This screening covered 8 films that contain cadmium. Their electron affinity and band gap were computed with r2SCAN in VASP and are collected in the table. Before these calculations, all structures were relaxed with a different method, LDA.

| crystal | crystal structure | film | electron affinity (eV) | band gap (eV) |
|---|---|---|---|---|
| Cd3TeSe2(10-10) | – | 11 Å, Te at the surface | 4.0 | 1.182 |
| CdO(110) | zinc blende | 10.6 Å | 5.2 | 0.629 |
| CdTe(110) | zinc blende | 11.4 Å | 3.6 | 1.853 |
| ZnCd2Hg3Te6(010) | Cm | 20.2 Å | 4.1 | 1.022 |
| MgZn3CdS5(11-20) | R3m | 7.7 Å | 3.3 | 3.099 |
| CdSb(010) | Pbca | 12.2 Å | 3.9 | 0.690 |
| ZnCdPF(11-20) | P-6m2 | 8.1 Å | 3.8 | 1.510 |
| CdSe(10-10) | – | 11 Å, Se at the surface | 4.2 | 1.629 |

MgZn3CdS5(11-20) and CdO(110) mark the lower and upper limits of the electron affinity, with 3.3 eV and 5.2 eV respectively. In this set, a larger electron affinity generally comes with a smaller band gap, although the relation is not strict. The rule does not hold for every pair. Although CdSe(10-10) has the larger electron affinity (4.2 eV, compared with 3.9 eV for CdSb(010)), its band gap of 1.629 eV is larger than the 0.690 eV of CdSb(010).